### Reading a table of density of states near the Fermi level and maximum atomic spin moment for films with (11-20) faces

We calculated the density of states near the Fermi level and maximum atomic spin moment of 9 films with (11-20) faces with LDA, running the calculations in GPAW 26.7.0. The table gathers the results. The structures used here were relaxed beforehand with PBEsol, another method.

```
crystal           crystal structure                    film  DOS within 0.2 eV of the Fermi level (states/eV per atom)  max. spin moment of an atom (μB)
CrB2(11-20)                       –  7 Å, Cr at the surface                                                       0.69                              0.34
Co2PBr(11-20)                 P-6m2                   4.8 Å                                                       0.80                              1.00
MnTe(11-20)                wurtzite                   6.6 Å                                                       0.61                              4.20
SrMn2P2(11-20)                P-3m1                   7.5 Å                                                       0.66                              2.42
CoRh(11-20)                 WC type                   7.9 Å                                                       1.79                              1.84
FeCo2(11-20)                  P-6m2                   4.9 Å                                                       1.17                              2.75
Cr3W2B10(11-20)                   –   7 Å, W at the surface                                                       0.68                              0.23
V2Cr3B10(11-20)                   –   7 Å, V at the surface                                                       0.72                              0.02
Cr3Mo2B10(11-20)                  –  7 Å, Mo at the surface                                                       0.70                              0.02
```

Start by finding the ends of the range. CoRh(11-20) has the highest density of states near the Fermi level in the table, 1.79 states/eV per atom, and MnTe(11-20) has the lowest density of states near the Fermi level, 0.61 states/eV per atom. The maximum atomic spin moment and the density of states near the Fermi level do not follow each other in any clear way across these crystals. If we take only the crystals that contain cobalt, there are 3 of them, and their mean density of states near the Fermi level is 1.25 states/eV per atom. The remaining ones come to 0.68 states/eV per atom.